Density and elastic constant C13 of crystals of space group P-6m2 that contain iridium

For 7 crystals of space group P-6m2 that contain iridium, the table gives the density and elastic constant C13 as calculated with SevenNet-l3i5. The calculations were run in SevenNet.

```
crystal,density (g/cm³),C13 (GPa)
PdIrRe6,19.7,253.2
FeNiIr2,16.5,216.0
Ir6GePb,19.0,183.6
Pd2IrRuGe2,12.2,173.2
Ti6PdIr,7.5,129.0
Co12PdIr3,11.9,118.8
Mn2CoIrGe2,10.4,66.3
```

- The elastic constant C13 ranges from 66.3 GPa for Mn2CoIrGe2 to 253.2 GPa for PdIrRe6.
- Crystals with a higher elastic constant C13 mostly have a higher density as well.
- This does not hold for FeNiIr2 and Ir6GePb. Although FeNiIr2 has a higher elastic constant C13, 216.0 GPa against 183.6 GPa, its density of 16.5 g/cm³ is lower than the 19.0 g/cm³ of Ir6GePb.